For 9 crystals of space group C2/m that contain oxygen, the band gap, minimum optical phonon frequency and effective hole mass given below were computed with VASP at the PBE level.

| crystal | band gap (eV) | min. optical phonon at Γ (cm⁻¹) | hole mass (mₑ) |
|---|---|---|---|
| TiO2 | 2.72 | 117.94 | 3.71 |
| MgV2O6 | 2.40 | 77.72 | 3.18 |
| MgHfO3 | 3.79 | 53.78 | 3.02 |
| Hf3SiO8 | 2.73 | 59.52 | 2.41 |
| Ti3SiO8 | 1.47 | -175.05 | 2.31 |
| Zr3GeO8 | 2.15 | 61.10 | 2.10 |
| ZrSi3O8 | 3.01 | -86.70 | 1.64 |
| HfSi3O8 | 3.42 | 51.12 | 1.58 |
| Bi4PClO4 | 0.46 | -30.17 | 0.56 |

Among the crystals considered, TiO2 has the highest minimum optical phonon frequency (117.94 cm⁻¹), while Ti3SiO8 has the lowest (-175.05 cm⁻¹). In general, the effective hole mass is larger where the minimum optical phonon frequency is higher, although the relation is not strict. One departure from the trend concerns HfSi3O8 and Ti3SiO8: the minimum optical phonon frequency of HfSi3O8 is higher (51.12 cm⁻¹ versus -175.05 cm⁻¹), yet its effective hole mass (1.58 mₑ) is smaller than that of Ti3SiO8 (2.31 mₑ).

Negative entries in the table of phonon frequencies correspond to imaginary frequencies. Their presence shows that the structure, as given, is unstable.